## Table of band gaps for crystals of space group Pm

Listed below are 10 crystals of space group Pm with their band gaps, as obtained from r2SCAN+D4 calculations in VASP 6.6.1. Structures: relaxed with PBE+D3(BJ) prior to the calculations reported here. Mean atomic masses are taken from the formulas, not from the calculations.

| crystal | mean atomic mass (u) | band gap (eV) |
|---|---|---|
| InBi2SbTe6 | 142.0 | 0.16 |
| InBi2SbTe4S2 | 122.9 | 0.59 |
| Bi2Sb2Te2Se3S | 118.6 | 0.43 |
| Bi2Sb6Te6Se5S | 117.1 | 0.51 |
| Sb4Te5S | 115.7 | 0.16 |
| Sb4Te3Se3 | 110.7 | 0.25 |
| GaIn3Se4 | 91.3 | 0.73 |
| AlGa3In4Se4S4 | 71.2 | 1.19 |
| AlGaIn2Se2S2 | 68.6 | 1.44 |
| AlInSeS | 63.2 | 1.53 |

Crystals with a higher mean atomic mass tend to have a smaller band gap. An exception is InBi2SbTe4S2: its mean atomic mass is higher than that of Sb4Te5S (122.9 u against 115.7 u), but its band gap is larger (0.59 eV against 0.16 eV). The 3 crystals that contain aluminium have a mean band gap of 1.39 eV, the remaining ones a mean of 0.40 eV.

Calculations of this kind do not show whether all of these crystals can be made. Some exist only on paper.